The density of states at the Fermi level, volume per atom and formation energy of the 10 crystals that contain cobalt in the following table are calculated values, obtained with LDA as implemented in VASP. The column of mean atomic masses is taken from the formulas and does not come from the calculations.

| crystal | DOS at the Fermi level (states/eV per atom) | volume per atom (Å³) | mean atomic mass (u) | formation energy (eV/atom) |
|---|---|---|---|---|
| CoAuSn2 (Imm2) | 0.535 | 18.7 | 123.3 | -0.1655 |
| CoSb6Te2 (P-62m) | 0.632 | 25.3 | 116.1 | 0.1316 |
| CoSb6Se2 (P-62m) | 0.689 | 23.1 | 105.3 | 0.1197 |
| CoSb6S2 (P-62m) | 0.749 | 22.0 | 94.8 | 0.1358 |
| CoNiCuPt (Pmmm) | 1.450 | 11.6 | 94.1 | 0.0217 |
| MnCoNiW (Fmmm) | 1.384 | 11.3 | 89.1 | -0.0459 |
| CoPt2Si6 (Immm) | 0.155 | 14.5 | 68.6 | -0.5589 |
| Al2CoRu (P4/mmm) | 0.573 | 12.0 | 53.5 | -0.6577 |
| CoPd2Si6 (Immm) | 0.185 | 14.4 | 48.9 | -0.4173 |
| CoNi2Si6 (Immm) | 0.141 | 12.5 | 38.3 | -0.5495 |

Among the entries, CoNiCuPt has the highest density of states at the Fermi level at 1.450 states/eV per atom, while CoNi2Si6 has the lowest, at 0.141 states/eV per atom. The density of states at the Fermi level and the formation energy tend to rise together: where the density of states at the Fermi level is higher, the formation energy is mostly higher too. This is not without exceptions. MnCoNiW, whose density of states at the Fermi level of 1.384 states/eV per atom is higher than that of CoSb6Te2 (0.632 states/eV per atom), has a formation energy of -0.0459 eV/atom, which is lower than the 0.1316 eV/atom of CoSb6Te2. Another case of this kind is found in CoNiCuPt and CoSb6S2. At 1.450 states/eV per atom, the density of states at the Fermi level of CoNiCuPt is higher than the 0.749 states/eV per atom of CoSb6S2, but the formation energy of CoNiCuPt, 0.0217 eV/atom, is lower than the 0.1358 eV/atom of CoSb6S2. A mean density of states at the Fermi level of 0.160 states/eV per atom is found for the 3 crystals that contain silicon, against 0.859 states/eV per atom for all other entries.